The quasiparticle mass enhancement and Sommerfeld coefficient of 8 crystals that contain selenium were obtained from PBEsol+DMFT calculations run in w2dynamics, and the results are tabulated here. The geometries used here came from an earlier relaxation with r2SCAN+rVV10. The DMFT results are for the paramagnetic state at 600 K.

```
crystal      structure  mass enhancement  Sommerfeld coefficient γ (mJ/(K²·mol of atoms))
TiPt2Te3Se3       P3m1               1.2                                             1.07
NiSe2        CdI2 type               1.1                                             1.15
RuSe4             C2/m               1.1                                             0.58
Pt2MoTe3Se3       P3m1               1.8                                             1.91
Mo2Te2SeS         P3m1               1.1                                             0.30
ZrVSe4            P2/m               1.9                                             4.59
MoSe2        CdI2 type               1.1                                             0.84
NiSe2             Pa-3               1.4                                             2.41
```

In most cases, a larger Sommerfeld coefficient went with a larger quasiparticle mass enhancement. One counterexample was NiSe2 (CdI2 type), whose Sommerfeld coefficient of 1.15 mJ/(K²·mol of atoms) was larger than that of TiPt2Te3Se3, at 1.07 mJ/(K²·mol of atoms). Its quasiparticle mass enhancement, 1.1, was nevertheless smaller than the 1.2 found for TiPt2Te3Se3. The largest Sommerfeld coefficient in the table, 4.59 mJ/(K²·mol of atoms), was found for ZrVSe4. The smallest, 0.30 mJ/(K²·mol of atoms), was found for Mo2Te2SeS.